The table below lists the Fermi velocity, volume per atom and band gap of 6 crystals that contain oxygen, which I calculated with PBE+D3(BJ) in VASP 6.6.1. Mean atomic masses are taken from the formulas, not from the calculations.

| crystal | mean Fermi velocity (×10⁵ m/s) | volume per atom (Å³) | band gap (eV) | mean atomic mass (u) |
|---|---|---|---|---|
| MgCuO2 (Amm2) | 3.39 | 10.14 | 0.0 | 30 |
| MgCuO2 (P4mm) | 6.47 | 10.02 | 0.0 | 30 |
| Ca2O (R-3m) | 2.28 | 20.99 | 0.0 | 32 |
| AlAuO2 (P4/mmm) | 2.17 | 12.59 | 0.0 | 64 |
| VAuO2 (R-3m) | 3.10 | 13.31 | 0.0 | 70 |
| GaAuO2 (P3m1) | 1.31 | 13.52 | 0.0 | 75 |

Ca2O has the largest volume per atom in the table, at 20.99 Å³, and MgCuO2 (P4mm) the smallest volume per atom, at 10.02 Å³. Sorting the table by volume per atom puts most crystals in roughly the reverse order by Fermi velocity, so a larger volume per atom usually means a lower Fermi velocity. Not every crystal fits. Compared with AlAuO2, Ca2O has a larger volume per atom (20.99 Å³ versus 12.59 Å³) but a higher Fermi velocity (2.28 ×10⁵ m/s versus 2.17 ×10⁵ m/s). A close match in volume per atom does not mean a close match in Fermi velocity. MgCuO2 (Amm2) (10.14 Å³) and MgCuO2 (P4mm) (10.02 Å³) show this, with Fermi velocities of 3.39 ×10⁵ m/s and 6.47 ×10⁵ m/s.

As usual with PBE+D3(BJ), these band gaps are probably smaller than measured ones.